The table lists minimum optical phonon frequency, longitudinal speed of sound, density and bulk modulus for 10 crystals of space group Imm2 that contain tellurium. I calculated every value with MACE-MPA-0, running MACE.

```
crystal,min. optical phonon at Γ (cm⁻¹),longitudinal speed of sound (km/s),density (g/cm³),bulk modulus (GPa)
Zn3TeSeS,49,4.09,4.92,52.25
Zn2CdTeS2,39,3.95,4.82,51.08
MgZn2TeS2,46,4.39,3.95,50.66
Zn3Te2Se,55,3.82,5.31,48.11
MnCrTe2,58,3.46,6.43,47.62
Mg2Zn2CdTe5,31,3.53,4.68,38.61
MnCd4Te5,28,3.15,5.27,35.38
Mg2Hg3Te5,24,3.01,5.93,35.30
Cd4HgTe5,25,2.94,5.80,33.68
MgCd4Te5,27,3.10,5.07,32.87
```

The highest bulk modulus belongs to Zn3TeSeS (52.25 GPa), while MgCd4Te5 has the lowest (32.87 GPa). Broadly speaking, a crystal with a higher longitudinal speed of sound also has a higher bulk modulus, but the pattern is not strict. MgZn2TeS2 doesn't follow this. Its longitudinal speed of sound is higher than that of Zn3TeSeS (4.39 km/s against 4.09 km/s), yet its bulk modulus, 50.66 GPa, is lower than the 52.25 GPa of Zn3TeSeS. On average, the bulk modulus is 51.33 GPa for the 3 crystals that contain sulfur and 38.80 GPa for the others.

Keep in mind that some of these crystals exist only on paper, and the calculations say nothing about whether each one can be made.